# Table of Young's modulus, transverse speed of sound, density and Poisson's ratio for crystals that contain hafnium

The table below gives the Young's modulus, transverse speed of sound, density and Poisson's ratio of 9 crystals that contain hafnium, calculated with PET-MAD-S 1.6 in UPET.

```
crystal,Young's modulus (GPa),transverse speed of sound (km/s),density (g/cm³),Poisson's ratio
HfTiMo2S8 (C2/m),88,2.8,4.8,0.2149
ZrHfTi2N4 (Pmm2),433,4.7,8.2,0.1980
Zr2HfTiN4 (Imm2),414,4.5,8.5,0.2079
Zr2Hf2PC3 (R-3m),331,3.9,8.9,0.2102
HfTiC2 (P4/nmm),415,4.4,9.1,0.1855
Hf3AlC (Cmcm),213,2.8,11.1,0.2170
Hf2NbCN2 (Imm2),335,3.4,11.7,0.2475
Hf3MoN4 (Cmmm),267,2.8,12.7,0.3182
HfWN (Cm),308,2.8,15.5,0.3060
```

As a rule, the crystals with a higher Poisson's ratio also have a higher density, though the rule is not strict. The tendency does not hold everywhere. Take HfTiMo2S8 and HfTiC2: HfTiMo2S8 has the higher Poisson's ratio, 0.2149 against 0.1855, but its density of 4.8 g/cm³ is lower than the 9.1 g/cm³ of HfTiC2. The highest density in the table belongs to HfWN, at 15.5 g/cm³, and the lowest to HfTiMo2S8, at 4.8 g/cm³.

It is worth remembering that these calculations do not settle whether the crystals can be made. Several of them may exist only on paper.